Calculated surface energy and work function, films with (11-20) faces

The table lists surface energy and work function for 10 films with (11-20) faces. We compute all values with r2SCAN+rVV10 in the unnamed code.

| crystal | crystal structure | film | surface energy (J/m²) | work function (eV) |
|---|---|---|---|---|
| Al3Ni2(11-20) | P-3m1 | 8.0 Å | 2.1 | 4.85 |
| Co2NiSi6(11-20) | P-3m1 | 3.8 Å | 1.9 | 4.82 |
| CoPtSi4(11-20) | R-3m | 3.9 Å | 1.7 | 4.80 |
| WMoN2(11-20) | P3m1 | 7.3 Å | 1.7 | 4.20 |
| NbN(11-20) | WC type | 5.8 Å | 3.5 | 4.17 |
| ThAl2(11-20) | P6/mmm | 4.4 Å | 1.7 | 4.08 |
| TaWC(11-20) | P3m1 | 7.7 Å | 4.0 | 4.02 |
| MoGeO2(11-20) | R-3m | 8.4 Å | 1.3 | 3.76 |
| LaI(11-20) | NiAs type | 4.0 Å | 0.8 | 2.72 |
| LaY4N5(11-20) | R-3m | 5.3 Å | 2.7 | 2.67 |

The surface energy does not follow the work function in any clear way here. WMoN2(11-20) matches NbN(11-20) closely in work function (4.20 eV against 4.17 eV) but not in surface energy, where it has 1.7 J/m² against 3.5 J/m².